Below are the cohesive energies of 17 crystals of two elements. They were calculated, not measured. The method was AFQMC, and the program was the unnamed code. Structures were not relaxed in this step. They had been relaxed beforehand with r2SCAN+rVV10. The mean atomic mass was taken from the formula. The calculations do not affect it.

\begin{tabular}{lrrr}
\hline
crystal & structure & mean atomic mass (u) & cohesive energy (eV/atom) \\
\hline
BN & wurtzite & 12 & 6.77 \\
BN & P6\_3/mmc & 12 & 6.77 \\
CO2 & Cmce & 15 & 5.70 \\
CO2 & P4\_2/mnm & 15 & 5.70 \\
CO2 & Pbcn & 15 & 5.70 \\
CO2 & rutile & 15 & 5.70 \\
BeC2 & rutile & 11 & 5.47 \\
MgC2 & rutile & 16 & 5.31 \\
MoSe2 & R3m & 85 & 4.90 \\
SrO & P4/nmm & 52 & 4.90 \\
BP & P6\_3/mmc & 21 & 4.80 \\
PbO & P4/nmm & 112 & 4.30 \\
MgS & Cmcm & 28 & 3.86 \\
PbS & Cmcm & 120 & 3.76 \\
PbS & P4/nmm & 120 & 3.64 \\
ZnS & Cmcm & 49 & 2.82 \\
CdS & Cmcm & 72 & 2.64 \\
\hline
\end{tabular}

The mean cohesive energy is 3.34 eV/atom for the 5 crystals that contain sulfur. For the rest it is 5.50 eV/atom. Where the mean atomic mass is higher, the cohesive energy is mostly lower. An exception appears with PbO and ZnS. With 112 u, PbO has the higher mean atomic mass, while ZnS has 49 u. The cohesive energy of PbO, 4.30 eV/atom, is higher than the 2.82 eV/atom of ZnS.